# Calculated values of densities of states near the Fermi level for crystals of two elements

For 13 crystals of two elements, the table gives the densities of states near the Fermi level. The values come from calculations with LDA, carried out in FLEUR MaX-R8.1. The calculations start from structures relaxed with another method, PBEsol. The formula alone fixes the mean atomic mass listed in the table.

| crystal | mean atomic mass (u) | DOS within 0.2 eV of the Fermi level (states/eV per atom) |
|---|---|---|
| Al3Cu (P4/mmm) | 36.1 | 0.3 |
| HfTe2 (CdI2 type) | 144.6 | 0.3 |
| ZnSe (rock salt) | 72.2 | 0.4 |
| NbSi2 (P6_422) | 49.7 | 0.4 |
| Mg3S2 (R32) | 27.4 | 0.5 |
| OsO2 (rutile) | 74.1 | 0.5 |
| AlPt3 (I4/mcm) | 153.1 | 0.5 |
| Mo2N (R-3m) | 68.6 | 0.6 |
| VH (rock salt) | 26.0 | 0.8 |
| TaC (WC type) | 96.5 | 0.8 |
| NbNi4 (I4/m) | 65.5 | 1.1 |
| AlFe3 (Fm-3m) | 48.6 | 1.2 |
| TiPt (CsCl type) | 121.5 | 1.4 |

The mean atomic mass does not follow the density of states near the Fermi level in any evident way.